This memo covers 8 crystals of space group Pm-3m. Their transverse speed of sound and mean nearest-neighbour distance come from PET-OMAD-S calculations run in UPET and are given in the table that follows.

| crystal | transverse speed of sound (km/s) | mean nearest-neighbour distance (Å) |
|---|---|---|
| Na3AgBr4 | 1.76 | 2.920 |
| K4HCl3 | 2.35 | 3.081 |
| Rb3AgBr4 | 1.44 | 3.282 |
| Sc4Sb3P | 2.75 | 2.842 |
| Na4H3I | 2.38 | 2.818 |
| ZrHf3C4 | 3.67 | 2.313 |
| K3AgBr4 | 1.53 | 3.150 |
| Rb4I3F | 1.36 | 3.537 |

The transverse speed of sound spans a range from 1.36 km/s for Rb4I3F up to 3.67 km/s for ZrHf3C4. Sorting by mean nearest-neighbour distance and by transverse speed of sound gives broadly opposite orders, since crystals with a larger mean nearest-neighbour distance tend to have a lower transverse speed of sound. When K4HCl3 and Na3AgBr4 are compared, the tendency is reversed: K4HCl3 has the larger mean nearest-neighbour distance, 3.081 Å against 2.920 Å, yet its transverse speed of sound is higher, 2.35 km/s against 1.76 km/s. The series Na3AgBr4 1.76 km/s, K3AgBr4 1.53 km/s, Rb3AgBr4 1.44 km/s replaces a single element by the next one down its group, and each replacement lowers the transverse speed of sound. Averaged over the 3 crystals that contain bromine, the transverse speed of sound is 1.58 km/s, compared with 2.50 km/s for the remaining crystals.